# Computed longitudinal speed of sound, transverse speed of sound and bulk modulus for crystals of two elements

For 10 crystals of two elements we calculated the longitudinal speed of sound, transverse speed of sound and bulk modulus with r2SCAN+rVV10, using VASP 6.6.1. The results are collected in the table below. Unlike the other columns, the mean atomic mass is obtained from the formula rather than from the calculations.

```
crystal,structure,longitudinal speed of sound (km/s),transverse speed of sound (km/s),bulk modulus (GPa),mean atomic mass (u)
CsH,rock salt,2.364,1.39,11,67
SnS2,I-42d,3.035,1.73,20,61
Ag3Pd,P-6m2,4.111,1.94,130,108
Hf2Pd,I4/mmm,4.131,2.12,150,154
YSb,rock salt,4.505,2.63,65,105
Nb3Pt,Pm-3n,5.512,2.83,222,118
ZrNi3,Cu3Au type,5.670,2.79,189,67
AlCo,CsCl type,7.761,4.62,203,43
MoSi2,P6_222,8.398,5.13,225,51
CrSi2,P6_422,9.427,5.87,222,36
```

At 225 GPa, the bulk modulus of MoSi2 is the highest in the set. The lowest value, 11 GPa, belongs to CsH. Crystals with a higher bulk modulus generally have a higher transverse speed of sound as well. The comparison of Ag3Pd with YSb runs counter to this trend. Although Ag3Pd has the higher bulk modulus of the two (130 GPa against 65 GPa), its transverse speed of sound is lower (1.94 km/s against 2.63 km/s). Nb3Pt and MoSi2 have almost the same bulk modulus (222 GPa and 225 GPa) but clearly different values of the transverse speed of sound (2.83 km/s and 5.13 km/s).